# Results for Young's modulus, formation energy and mean nearest-neighbour distance of crystals that contain tin

Calculated values of the Young's modulus, formation energy and mean nearest-neighbour distance are reported here for 10 crystals that contain tin. All calculations were carried out in UPET at the PET-OMat-S level.

| crystal | structure | Young's modulus (GPa) | formation energy (eV/atom) | mean nearest-neighbour distance (Å) |
|---|---|---|---|---|
| Cs2SnICl5 | I4mm | 10.9 | -1.60 | 2.835 |
| Cs2SnPbI3Cl3 | Pmmm | 19.9 | -1.35 | 3.170 |
| In2Ag3Sn2 | C2/m | 42.3 | 0.02 | 2.969 |
| CdSnPbS3 | P3m1 | 54.5 | -0.48 | 2.855 |
| Cd2GeSnAs4 | Aem2 | 56.6 | -0.07 | 2.558 |
| Pt2Sn3 | P6_3/mmc | 73.3 | -0.51 | 2.763 |
| Ge2Sn3C | I-4m2 | 79.6 | 0.45 | 2.488 |
| ZrCo2SnH6 | Amm2 | 81.1 | -0.07 | 1.733 |
| Si10GeSn8C | P1 | 85.4 | 0.21 | 2.375 |
| SiGe4Sn | P3m1 | 88.3 | 0.06 | 2.493 |

Where the Young's modulus is higher, the mean nearest-neighbour distance is mostly smaller. One exception is given by In2Ag3Sn2, whose Young's modulus (42.3 GPa) is higher than that of Cs2SnICl5 (10.9 GPa) while its mean nearest-neighbour distance (2.969 Å) is larger than that of Cs2SnICl5 (2.835 Å). The Young's modulus of Ge2Sn3C, 79.6 GPa, is close to that of ZrCo2SnH6, 81.1 GPa. The mean nearest-neighbour distance, however, is 2.488 Å for Ge2Sn3C and 1.733 Å for ZrCo2SnH6. Averaged over the 4 crystals that contain germanium, the Young's modulus is 77.5 GPa, while the remaining crystals average 47.0 GPa. Of all entries, SiGe4Sn has the highest Young's modulus, at 88.3 GPa, while Cs2SnICl5 has the lowest, at 10.9 GPa.